The densities given here for 6 crystals of space group Pmma that contain aluminium were obtained by calculation, using r2SCAN as implemented in the unnamed code. The mean atomic mass depends only on the formula and is listed for reference, not as a calculated result.

| crystal | density (g/cm³) | mean atomic mass (u) |
|---|---|---|
| MgAl | 2.26 | 25.6 |
| TiAl | 3.88 | 37.4 |
| AlCu | 5.79 | 45.3 |
| LuYAl2O6 | 6.86 | 41.4 |
| ZrHfTiAlN | 7.44 | 71.7 |
| AlCuPd2 | 9.25 | 75.8 |

There is a tendency, with some exceptions, for the density to be higher in crystals where the mean atomic mass is higher. Compare AlCu with LuYAl2O6. Although AlCu has the higher mean atomic mass (45.3 u, against 41.4 u for LuYAl2O6), its density of 5.79 g/cm³ is lower than the 6.86 g/cm³ of LuYAl2O6. Compared with LuYAl2O6, the crystal AlCu has heavier atoms but still a lower density. The larger volume per atom explains this: 12.99 Å³ for AlCu and 10.02 Å³ for LuYAl2O6. The highest density in the table belongs to AlCuPd2, at 9.25 g/cm³. The lowest belongs to MgAl, at 2.26 g/cm³.